# Calculated values of minimum direct gaps for crystals that contain oxygen

For 9 crystals that contain oxygen I calculated the minimum direct gaps with WC, running the calculations in FLEUR. The results are in the table that follows. All structures come from an earlier relaxation with PBEsol. The mean atomic mass is given by the formula and does not depend on the calculations.

| crystal | structure | mean atomic mass (u) | minimum direct gap (eV) |
|---|---|---|---|
| PbTiO3 | cubic perovskite | 60.6 | 1.58 |
| Zr2SnPbO6 | P4/mmm | 60.4 | 1.98 |
| Y2Hf2O7 | Fd-3m | 58.8 | 3.09 |
| Zr2HfO6 | Immm | 50.8 | 3.57 |
| NaLaSn2O6 | P4/mmm | 49.5 | 2.18 |
| LaScZnO4 | I4mm | 44.7 | 1.51 |
| BaCaTi2O6 | P4/mmm | 36.9 | 2.08 |
| BaCaTi2O6 | Fm-3m | 36.9 | 1.84 |
| CaTiO3 | R3m | 27.2 | 2.96 |

Knowing the minimum direct gap of a crystal in this table tells me little about its mean atomic mass. The largest minimum direct gap in the table belongs to Zr2HfO6, at 3.57 eV, and the smallest to LaScZnO4, at 1.51 eV. Whether all of these crystals can be made is not something these calculations reveal, and some exist only on paper.